Here I have collected electron mean free path at 300 K and transverse speed of sound for 9 crystals that contain molybdenum. All values were calculated with PBEsol, using the unnamed code.

```
crystal   structure  electron mean free path at 300 K (nm)  transverse speed of sound (km/s)
NbMoSi        P-62m                                   4.48                               3.9
TaMo3N4       P-6m2                                   3.41                               4.7
TiCu2Mo        Pmmm                                   3.21                               2.7
NbVMo2       P4/mmm                                  13.44                               3.0
Ti3Mo5        Im-3m                                   3.38                               1.8
NbMoN2         Pnnm                                   3.44                               4.7
Pd3Mo        I4/mmm                                   7.38                               3.0
Ti2AlMo      P4/mmm                                   5.12                               3.3
ZrTiIrMo      F-43m                                   4.58                               2.8
```

In this table I see no clear relation between transverse speed of sound and electron mean free path at 300 K. Among the 4 crystals that contain titanium, the mean transverse speed of sound is 2.6 km/s, compared with 3.9 km/s for the remaining ones.